# Table of lattice parameter a and density for crystals of space group Pm-3n that contain arsenic

The table below lists lattice parameter a and density for 7 crystals of space group Pm-3n that contain arsenic. These are calculated values, obtained with PBEsol using the unnamed code.

```
crystal  a (Å)  density (g/cm³)
Nb3As     5.08              8.9
Ru3As     4.82             11.2
Cu3As     4.68              8.6
V3As      4.67              7.4
Fe3As     4.53              8.6
Co3As     4.48              9.3
Mn3As     4.48              8.9
```

In this table there is no clear relation between the density and the lattice parameter a. Of all the entries, Ru3As comes out with the highest density (11.2 g/cm³) and V3As with the lowest (7.4 g/cm³).